## Films that contain titanium: mean nearest-neighbour distance and surface energy

Here we turn to 19 films that contain titanium. Their mean nearest-neighbour distance and surface energy, as calculated with MACE-MPA-0 in MACE, are listed in the table that follows.

| crystal | crystal structure | film | mean nearest-neighbour distance (Å) | surface energy (J/m²) |
|---|---|---|---|---|
| ZrTi3VN5(110) | I4mm | 6.5 Å | 2.058 | 1.21 |
| TiSi(100) | Cmmm | 3.6 Å | 2.662 | 1.68 |
| Ti3CN2(100) | P2_1/m | 5.2 Å | 1.941 | 3.01 |
| Ti2Zn(110) | I4/mmm | 8.5 Å | 2.735 | 1.56 |
| Ti2O(11-20) | CdI2 type | 4.5 Å | 2.006 | 1.79 |
| TiGe2(001) | Fddd | 8.7 Å | 2.625 | 1.41 |
| TiPt(001) | Pmma | 14.5 Å | 2.703 | 1.69 |
| ZrTi4N5(001) | Immm | 22.8 Å | 2.099 | 2.40 |
| MgTi2O5(001) | Cmcm | 5.0 Å | 1.828 | 1.17 |
| Ti2NiSn(100) | Ama2 | 4.6 Å | 2.493 | 1.25 |
| TiWC2(10-10) | R-3m | 3.5 Å | 2.055 | 2.62 |
| TiSb2(101) | I4/mcm | 10.8 Å | 2.823 | 0.81 |
| TiCoMo(010) | Ima2 | 11.7 Å | 2.450 | 2.56 |
| Ti2O3(100) | Pnma | 3.9 Å | 1.970 | 0.68 |
| TiVGe4(110) | F222 | 4.2 Å | 2.599 | 1.03 |
| TiAgPd2(100) | Pmmn | 9.2 Å | 2.650 | 1.31 |
| TiVC2(11-20) | R-3m | 4.5 Å | 2.017 | 3.06 |
| TiTaRu2(100) | Pmma | 4.4 Å | 2.626 | 2.00 |
| TiO2(001) | rutile | 5.9 Å | 1.809 | 0.85 |

Within this set of crystals, the surface energy and the mean nearest-neighbour distance vary without any clear connection between them. Of the crystals in the table, TiSb2(101) has the largest mean nearest-neighbour distance, 2.823 Å, and TiO2(001) the smallest, 1.809 Å.